Maximum gap near the Fermi level and substitution energy of point defects in crystals that contain sodium

For this exercise we computed the maximum gap near the Fermi level and substitution energy of 12 point defects in crystals that contain sodium with PBE, using CP2K 2026.2, and collected the results in the following table.

| crystal | crystal structure | defect | max. gap near the Fermi level (eV) | substitution energy (eV) |
|---|---|---|---|---|
| NaLiNbSbO6 | R3 | Ti-doped, cell of 40 atoms | 2.5 | -4.4 |
| NaLiNb2O6 | R3 | Ta-doped, cell of 40 atoms | 3.2 | -1.2 |
| Na3AsS4 | I-43m | Si-doped, cell of 32 atoms | 1.4 | -1.2 |
| BaNa2Si4 | Ima2 | Sr-doped, cell of 28 atoms | 0.7 | -0.4 |
| NaS | P6_3/mmc | Br-doped, cell of 32 atoms | 1.2 | -0.4 |
| NaLuS2 | R-3m | K-doped, cell of 28 atoms | 2.4 | 0.1 |
| NaTiCu3Se4 | P-43m | K-doped, cell of 36 atoms | 1.3 | 0.2 |
| NaSnP | Cmc2_1 | Si-doped, +1% biaxial strain in the (10-10) plane, cell of 24 atoms | 0.3 | 1.5 |
| NaS2 | I-42d | P-doped, cell of 24 atoms | 0.8 | 1.6 |
| Na3BrO | Pm-3m | S-doped, cell of 40 atoms | 2.0 | 2.2 |
| NaYF4 | R-3m | Ti-doped, cell of 24 atoms | 4.1 | 3.8 |
| NaPN2 | I-42d | Sb-doped, cell of 32 atoms | 3.3 | 4.6 |

As for the maximum gap near the Fermi level, the two ends of the range are marked by Ti-doped NaYF4 with 4.1 eV and by Si-doped NaSnP with 0.3 eV. A plot of the maximum gap near the Fermi level against the substitution energy would show the points scattered without a clear trend.